Debye temperature and lattice parameter a in a set of crystals of space group P-62m

This table collects calculated Debye temperature and lattice parameter a for 15 crystals of space group P-62m, obtained with r2SCAN in the unnamed plane-wave code.

```
crystal,elastic Debye temperature (K),a (Å)
Ta2VN3,605,5.1035
Mg3ZnIn2,201,5.6681
Zr6TeSe5,372,6.1803
YAgSi,376,7.0383
Fe6Ge2C,457,6.2723
TaMo2N3,625,5.0113
YAgGe,337,7.1411
Ta2WN3,477,5.1766
ThRb2F6,248,6.8532
TaW2N3,537,4.9985
TaN,548,5.1998
ThK2F6,279,6.5611
ThCs2F6,220,7.2092
ThNa2F6,302,5.9472
Fe6Ge2B,482,6.2945
```

As a tendency, the Debye temperature decreases as the lattice parameter a increases, so crystals with a larger lattice parameter a mostly show a lower Debye temperature. YAgSi goes against this tendency: its lattice parameter a is larger than that of Mg3ZnIn2 (7.0383 Å against 5.6681 Å), yet its Debye temperature is higher (376 K against 201 K).